# Crystals of space group P-3m1: band gap and effective electron mass

The table lists the band gap and effective electron mass of 10 crystals of space group P-3m1. All values were calculated with PBEsol in VASP 6.6.1.

| crystal | band gap (eV) | electron mass (mₑ) |
|---|---|---|
| Ca2MgTe3 | 1.49 | 0.37 |
| ScAlCu2O4 | 1.89 | 0.60 |
| Rb2Al2Sb2O7 | 3.49 | 0.72 |
| YGaIn4N6 | 0.60 | 0.10 |
| LaIn2BiO6 | 1.49 | 0.58 |
| CaCdO2 | 1.16 | 0.28 |
| BaCa2S3 | 1.82 | 0.41 |
| Cs2NaI3 | 3.57 | 0.32 |
| LaScO3 | 2.91 | 1.66 |
| K4PdPtC4 | 1.10 | 0.31 |

No crystal in the table has an effective electron mass above that of LaScO3, which is 1.66 mₑ. No crystal has one below that of YGaIn4N6, which is 0.10 mₑ. As a rule, a larger band gap goes with a larger effective electron mass in this table. Not every pair follows the trend. For Cs2NaI3, the band gap is 3.57 eV and the effective electron mass is 0.32 mₑ. For ScAlCu2O4, they are 1.89 eV and 0.60 mₑ. So Cs2NaI3 has the larger band gap but the smaller effective electron mass.